Calculations with HSE06, carried out in the unnamed plane-wave code, provide the gap between filled and empty levels, distance to the site's neighbours and substitution energy of the 16 point defects in crystals that contain silicon listed below.

| crystal | crystal structure | defect | gap between filled and empty levels (eV) | mean distance to neighbours (Å) | substitution energy (eV) |
|---|---|---|---|---|---|
| ZrSiO4 | I4_1/a | As-doped, cell of 24 atoms | 1.6 | 2.244 | 9.3 |
| MgSiO3 | C2/c | Bi-doped, cell of 40 atoms | 1.6 | 2.078 | 8.2 |
| SiO2 | P3_221 | Pb-doped, cell of 27 atoms | 4.5 | 2.008 | 8.0 |
| BeSiN2 | Pna2_1 | As-doped, cell of 64 atoms | 4.9 | 2.080 | 6.6 |
| In2Si2O7 | C2/m | Hg-doped, cell of 33 atoms | 1.2 | 2.300 | 5.4 |
| SrSiO3 | cubic perovskite | S-doped, cell of 40 atoms | 4.0 | 2.273 | 5.3 |
| SiN2 | Pa-3 | Sn-doped, cell of 48 atoms | 6.3 | 2.064 | 5.1 |
| SiC | P6_3mc | W-doped, cell of 32 atoms | 0.8 | 2.022 | 4.9 |
| Si2N2O | Cmc2_1 | Se-doped, cell of 60 atoms | 6.0 | 2.212 | 4.8 |
| TiFe4Si3 | P4/mmm | P-doped, cell of 32 atoms | 0.0 | 2.333 | 1.9 |
| Cu2HgSiTe4 | I-42m | Bi-doped, cell of 32 atoms | 0.0 | 2.708 | 1.4 |
| CdCuAgSiTe4 | I-4 | Au-doped, cell of 40 atoms | 0.0 | 2.757 | 1.4 |
| MgSiN2 | Pna2_1 | F-doped, cell of 32 atoms | 3.9 | 1.874 | 1.1 |
| Ag2SiTe3 | Cmc2_1 | Pb-doped, cell of 36 atoms | 0.0 | 3.156 | 0.9 |
| CdSiP2 | I-42d | Pd-doped, cell of 40 atoms | 1.0 | 2.386 | 0.5 |
| InCuSiSe4 | I-4 | Al-doped, cell of 35 atoms | 0.0 | 2.389 | 0.0 |

The distance to the site's neighbours ranges from 1.874 Å for F-doped MgSiN2 to 3.156 Å for Pb-doped Ag2SiTe3. The gap between filled and empty levels tends to decrease as the distance to the site's neighbours increases. Crystals whose distance to the site's neighbours is larger mostly show a smaller gap between filled and empty levels.

The tendency is not followed by S-doped SrSiO3 and W-doped SiC. Here S-doped SrSiO3 has the larger distance to the site's neighbours, 2.273 Å compared with 2.022 Å, while its gap between filled and empty levels of 4.0 eV is larger than the value of 0.8 eV for W-doped SiC. A further exception concerns Se-doped Si2N2O and F-doped MgSiN2: Se-doped Si2N2O has the larger distance to the site's neighbours (2.212 Å against 1.874 Å), yet its gap between filled and empty levels (6.0 eV) is larger than that of F-doped MgSiN2 (3.9 eV).

Only neutral defects are considered here. Atoms added or removed are exchanged with the pure elements.